## Density and lattice parameter a of crystals of space group P3m1 that contain selenium

Calculations with PBE+D3(BJ) in VASP 6.6.1 were carried out for 12 crystals of space group P3m1 that contain selenium, and the resulting density and lattice parameter a are collected in the table. The mean atomic mass in the table is not a result of the calculations but follows directly from the formula.

```json
[
  {"crystal": "TaWTe3Se", "mean atomic mass (u)": 137.76, "density (g/cm³)": 9.6, "a (Å)": 3.50},
  {"crystal": "Bi3As3Te4Se2", "mean atomic mass (u)": 126.67, "density (g/cm³)": 7.5, "a (Å)": 4.15},
  {"crystal": "HfPtTeSe3", "mean atomic mass (u)": 123.01, "density (g/cm³)": 8.6, "a (Å)": 3.79},
  {"crystal": "Pt4Te3Se2S3", "mean atomic mass (u)": 118.10, "density (g/cm³)": 9.5, "a (Å)": 3.61},
  {"crystal": "Ga2Tl2TeSe3", "mean atomic mass (u)": 114.09, "density (g/cm³)": 6.6, "a (Å)": 4.01},
  {"crystal": "Ga2Hg2TeSe3", "mean atomic mass (u)": 113.14, "density (g/cm³)": 7.4, "a (Å)": 3.78},
  {"crystal": "NbSnTe2Se2", "mean atomic mass (u)": 104.13, "density (g/cm³)": 6.8, "a (Å)": 3.59},
  {"crystal": "ScAuSe2", "mean atomic mass (u)": 99.97, "density (g/cm³)": 6.8, "a (Å)": 4.28},
  {"crystal": "Sn4Te2Se5S", "mean atomic mass (u)": 96.41, "density (g/cm³)": 6.1, "a (Å)": 3.86},
  {"crystal": "Sn2TeSe2S", "mean atomic mass (u)": 92.50, "density (g/cm³)": 5.9, "a (Å)": 3.82},
  {"crystal": "Al2Ga5InSe8", "mean atomic mass (u)": 71.82, "density (g/cm³)": 4.8, "a (Å)": 3.79},
  {"crystal": "HfTiSeS3", "mean atomic mass (u)": 66.92, "density (g/cm³)": 5.3, "a (Å)": 3.52}
]
```

The values of density show no clear dependence on lattice parameter a here. In terms of lattice parameter a, ScAuSe2 comes out on top with 4.28 Å, and TaWTe3Se at the bottom with 3.50 Å.